### Films with (111) faces compared by work function and density of states near the Fermi level

This table gives work function and density of states near the Fermi level for 7 films with (111) faces. None of these values are measured. They come from r2SCAN calculations carried out in the unnamed code. The crystal structures had been relaxed with PBE before these calculations.

| crystal | crystal structure | film | work function (eV) | DOS within 0.2 eV of the Fermi level (states/eV per atom) |
|---|---|---|---|---|
| Fe3Ge(111) | Cu3Au type | 4.2 Å | 4.6 | 1.177 |
| GaFe3(111) | Cu3Au type | 4.2 Å | 4.8 | 0.785 |
| Ni3Pt(111) | Cu3Au type | 8.4 Å | 4.8 | 0.947 |
| MnNi6Pt(111) | – | 8 Å, Mn at the surface | 5.0 | 0.863 |
| FeNi6Pt(111) | – | 8 Å, Fe at the surface | 5.1 | 0.758 |
| MnPt3(111) | Cu3Au type | 11.3 Å | 5.1 | 0.782 |
| PdSe2(111) | Pa-3 | 3.7 Å | 5.3 | 0.528 |

Looking at the work function column, the largest value is 5.3 eV for PdSe2(111) and the smallest is 4.6 eV for Fe3Ge(111). The work function and the density of states near the Fermi level tend to move in opposite directions here: a larger work function usually comes with a lower density of states near the Fermi level.

Compare MnNi6Pt(111) with GaFe3(111). Although MnNi6Pt(111) has the larger work function (5.0 eV versus 4.8 eV), its density of states near the Fermi level of 0.863 states/eV per atom is higher than the 0.785 states/eV per atom of GaFe3(111). The mean work function is 4.8 eV for the 3 crystals that contain iron and 5.0 eV for all others.